The following table gives calculated values of longitudinal speed of sound, Debye temperature and shear modulus for 15 crystals that contain silver. All values were obtained with PBEsol in VASP.

| crystal | longitudinal speed of sound (km/s) | elastic Debye temperature (K) | shear modulus (GPa) |
|---|---|---|---|
| AgPt (NiAs type) | 4.192 | 266.76 | 63.8 |
| NiCu2Ag (P4mm) | 4.761 | 313.04 | 45.8 |
| SrAgP (P6_3/mmc) | 4.580 | 312.90 | 39.9 |
| Ba2Ag2BiAs (P-6m2) | 3.331 | 205.46 | 26.8 |
| AgBiTe2 (R-3m) | 3.198 | 171.52 | 20.5 |
| InTlAg2S4 (I-4) | 3.776 | 190.49 | 15.2 |
| AgInTe2 (I-42d) | 3.253 | 161.55 | 14.4 |
| AgPb (P4/nmm) | 2.616 | 128.98 | 13.5 |
| Cs2InAgCl6 (Fm-3m) | 3.421 | 187.66 | 12.1 |
| Ag2Te (Cmce) | 3.157 | 139.11 | 11.4 |
| Ag2Se (Cmcm) | 2.359 | 135.97 | 9.7 |
| Cu3AgBr4 (P-43m) | 3.303 | 140.85 | 7.8 |
| CuAgBr2 (P-4m2) | 3.112 | 128.12 | 6.7 |
| Cu3AgCl4 (P-43m) | 3.727 | 135.87 | 5.4 |
| AlAgCl4 (P-42c) | 2.067 | 107.34 | 2.6 |

At the extremes of the table are AgPt, whose shear modulus of 63.8 GPa is the highest shear modulus listed, and AlAgCl4, whose shear modulus of 2.6 GPa is the lowest shear modulus. A higher Debye temperature is, for the most part, accompanied by a higher shear modulus. Cu3AgBr4 departs from this tendency. Its Debye temperature is higher than that of AgPb (140.85 K against 128.98 K), yet its shear modulus is lower (7.8 GPa against 13.5 GPa). Separating out the 3 crystals that contain chlorine gives a mean shear modulus of 6.7 GPa for this group and 23.0 GPa for the others.

It should be borne in mind that such calculations cannot show whether every one of these crystals can be synthesised. Some are known only on paper.